# Calculated elastic constant C12, lattice parameter a and elastic constant C44 for crystals with the spinel structure

For 8 crystals with the spinel structure, the elastic constant C12, lattice parameter a and elastic constant C44 were computed at the SevenNet-0 level with SevenNet. The values are given in the table.

```
crystal,C12 (GPa),a (Å),C44 (GPa)
Cr2NiS4,70.72,9.6820,33.86
Al2CdS4,74.96,10.3761,43.20
CaRh2O4,154.96,8.9736,45.01
ZnAl2S4,68.05,10.0916,53.02
ZnIn2O4,110.65,9.0536,57.10
Sc2CdO4,109.39,9.0941,64.01
ZnGa2O4,140.19,8.4589,90.84
ZnAl2O4,148.68,8.1779,122.47
```

The lattice parameter a tended to fall as the elastic constant C12 rose. One deviation concerned Al2CdS4 and Cr2NiS4. Although Al2CdS4 had the higher elastic constant C12, with 74.96 GPa against 70.72 GPa, its lattice parameter a (10.3761 Å) was larger than that of Cr2NiS4 (9.6820 Å).